Computed density of states near the Fermi level and volume per atom of crystals of space group Cmcm

For 9 crystals of space group Cmcm, the table gives the density of states near the Fermi level and volume per atom. The values come from calculations with rSCAN, carried out in VASP. Unlike the other columns, the mean atomic mass requires no calculation beyond the formula.

| crystal | DOS within 0.2 eV of the Fermi level (states/eV per atom) | mean atomic mass (u) | volume per atom (Å³) |
|---|---|---|---|
| Re3B | 0.541 | 142.4 | 12.34 |
| LaRe2SiC | 0.464 | 110.3 | 16.40 |
| YRe2SiC | 0.416 | 100.3 | 15.50 |
| HfB | 0.430 | 94.7 | 12.83 |
| ScRe2SiC | 0.434 | 91.5 | 14.89 |
| MoB | 0.422 | 53.4 | 10.32 |
| NbB | 0.233 | 51.9 | 11.52 |
| CrB | 0.615 | 31.4 | 8.21 |
| TiB | 0.482 | 29.3 | 10.55 |

The mean atomic mass and the volume per atom mostly rise together in this table. Re3B and YRe2SiC form an exception. The mean atomic mass of Re3B (142.4 u) is higher than that of YRe2SiC (100.3 u). Even so, the volume per atom of Re3B (12.34 Å³) is smaller than that of YRe2SiC (15.50 Å³).